## Poisson's ratio and formation energy for crystals of space group P6_3/mmc

This table gives the Poisson's ratio and formation energy of 11 crystals of space group P6_3/mmc. Every value was computed with MACE-MPA-0 using MACE 0.3.16.

```
crystal,Poisson's ratio,formation energy (eV/atom)
VCoGe,0.365,-0.30
WMoN2,0.292,-0.34
ThAl3,0.312,-0.42
Cs3CuO,0.266,-0.48
Nb3AlC2,0.273,-0.58
HfC,0.340,-0.70
ThHfPd6,0.333,-0.87
In2Cu2O5,0.405,-1.09
Zn4Ga2O7,0.359,-1.71
GaInO3,0.309,-1.88
KMgBO3,0.318,-2.50
```

At -0.30 eV/atom, the formation energy of VCoGe is the highest listed. KMgBO3 sits at the other end with -2.50 eV/atom. Comparing formation energy with Poisson's ratio across the entries reveals no clear pattern. Averaged over the 5 crystals that contain oxygen, the formation energy is -1.53 eV/atom. For the rest, it is -0.54 eV/atom.